### Computed elastic constant C44, density and Poisson's ratio of crystals of space group P6_3/mmc

I ran r2SCAN calculations in the unnamed code for 11 crystals of space group P6_3/mmc, and the table gives the resulting elastic constant C44, density and Poisson's ratio.

\begin{tabular}{lrrr}
\hline
crystal & C44 (GPa) & density (g/cm³) & Poisson's ratio \\
\hline
Zr2HfC & 65 & 8.37 & 0.241 \\
Zr2RuC & 60 & 7.86 & 0.308 \\
TiMoN2 & 225 & 7.28 & 0.230 \\
NbPbS2 & 8 & 6.83 & 0.336 \\
GaInO3 & 102 & 6.71 & 0.316 \\
GaCuO2 & 33 & 6.30 & 0.331 \\
BaTaS3 & 1 & 5.81 & 0.395 \\
Ti3SiC2 & 163 & 4.51 & 0.190 \\
Al2GeC & 37 & 4.39 & 0.258 \\
Ti3AlC2 & 130 & 4.25 & 0.177 \\
Rb3Mo2Cl9 & 5 & 3.28 & 0.278 \\
\hline
\end{tabular}

The Poisson's ratio and the elastic constant C44 broadly move in opposite directions. Crystals with a higher Poisson's ratio mostly have a lower elastic constant C44. This does not hold for GaInO3 and Al2GeC. Although the Poisson's ratio of GaInO3 is higher (0.316 compared with 0.258), its elastic constant C44 is higher (102 GPa compared with 37 GPa). The same departure from the tendency appears for TiMoN2 and Ti3AlC2. Although TiMoN2 has the higher Poisson's ratio of the two (0.230 versus 0.177), its elastic constant C44 is higher: 225 GPa against 130 GPa. The highest Poisson's ratio in the table belongs to BaTaS3 (0.395), and the lowest to Ti3AlC2 (0.177). A mean Poisson's ratio of 0.199 is found for the 3 crystals that contain titanium, compared with 0.308 for the remainder.